The following table covers 17 crystals that contain aluminium. It shows their calculated mean nearest-neighbour distance, density and band gap, obtained with revPBE in GPAW 26.7.0. One column needs no calculation at all. The mean atomic mass comes straight from the chemical formula.

| crystal | structure | mean atomic mass (u) | mean nearest-neighbour distance (Å) | density (g/cm³) | band gap (eV) |
|---|---|---|---|---|---|
| Al2Pt | antifluorite | 83 | 2.5887 | 7.742 | 0.00 |
| AlN | zinc blende | 20 | 1.9195 | 3.126 | 3.31 |
| ScAlO3 | R3c | 24 | 1.9424 | 3.877 | 4.73 |
| LaAl3Ni | I4mm | 56 | 2.5823 | 4.675 | 0.00 |
| AlRu | CsCl type | 64 | 2.6155 | 7.719 | 0.00 |
| AlGaO3 | R32 | 29 | 1.9403 | 4.956 | 3.52 |
| AlPd | CsCl type | 67 | 2.6795 | 7.479 | 0.00 |
| YAlO3 | R-3c | 33 | 1.9894 | 5.138 | 5.08 |
| Al3InN4 | Cmmm | 31 | 2.0943 | 5.334 | 2.88 |
| Al8As7P | Cm | 48 | 2.4719 | 3.391 | 1.56 |
| Sc2AlInN4 | Cmmm | 36 | 2.1934 | 5.290 | 1.01 |
| Ga3AlN4 | P3m1 | 37 | 1.9654 | 5.069 | 1.97 |
| Al5Ir | R-3c | 55 | 2.7123 | 5.839 | 0.00 |
| Al2W | antifluorite | 79 | 2.6594 | 6.819 | 0.00 |
| LaAl3Cu | I4mm | 57 | 2.6318 | 4.664 | 0.00 |
| Al2Co | CdI2 type | 38 | 2.4782 | 4.474 | 0.00 |
| Al2SbAs | P-4m2 | 63 | 2.5735 | 3.830 | 0.74 |

On the whole, a larger band gap goes with a smaller mean nearest-neighbour distance in this table. A few crystals may not follow this. YAlO3 and AlN go against this tendency. YAlO3 has the larger band gap of the two (5.08 eV and 3.31 eV), but its mean nearest-neighbour distance of 1.9894 Å is larger than that of AlN, which is 1.9195 Å. The mean nearest-neighbour distance is largest for Al5Ir (2.7123 Å) and smallest for AlN (1.9195 Å).